Using VASP at the PBEsol+U level, I obtained the density and Debye temperature for 6 crystals that contain tellurium, as tabulated below. Note on the mass column: these values follow from the formulas and were not computed. These calculations do not show whether all of these crystals can be made, and some of them exist only on paper.

| crystal | mean atomic mass (u) | density (g/cm³) | elastic Debye temperature (K) |
|---|---|---|---|
| Ba2ZnTeO6 (Fm-3m) | 56 | 7.105 | 404.4 |
| HgZnTe2 (P-4m2) | 130 | 6.999 | 171.5 |
| BaSrZnTeO6 (F-43m) | 51 | 6.727 | 450.4 |
| Sr2ZnTeO6 (Fm-3m) | 46 | 6.341 | 496.8 |
| Zn2TeSe (P3m1) | 84 | 5.732 | 242.6 |
| MgMnTeSe (Pmm2) | 71 | 4.057 | 190.6 |

Sr2ZnTeO6 shows the highest Debye temperature in the table, 496.8 K, while HgZnTe2 shows the lowest, 171.5 K. In general, the Debye temperature is lower where the mean atomic mass is higher, although the trend is not strict. An exception is found for Zn2TeSe and MgMnTeSe: the mean atomic mass of Zn2TeSe is higher (84 u against 71 u), yet its Debye temperature is higher (242.6 K against 190.6 K). I find a mean Debye temperature of 450.5 K for the 3 crystals that contain oxygen, and of 201.6 K for all others.